## Calculated band gap, elastic constant C33 and elastic constant C12 of crystals that contain sulfur

For 8 crystals that contain sulfur, the table gives the band gap, elastic constant C33 and elastic constant C12 as calculated with PBE in the unnamed plane-wave code. Measured band gaps are usually larger than those obtained with PBE.

```
crystal          band gap (eV)  C33 (GPa)  C12 (GPa)
Sn2SeS (R-3m)              0.0         76      26.57
NdHS (P4/nmm)              0.0         86      51.20
Cd2SeS (R-3m)              0.0        104      46.51
Cd2SeS (P4/mmm)            0.0        110      48.54
CdHgS2 (P-4m2)             0.2         63      30.13
InAgS2 (I-42d)             0.3         64      45.99
SnSeS (R3m)                0.6         70      20.03
Na2S (P6_3/mmc)            1.7         29      47.59
```

On the whole, the band gap falls as the elastic constant C33 rises, though not in every case. A counterexample is SnSeS, whose elastic constant C33 of 70 GPa is higher than the 63 GPa of CdHgS2, while its band gap, 0.6 eV, is larger than the 0.2 eV found for CdHgS2.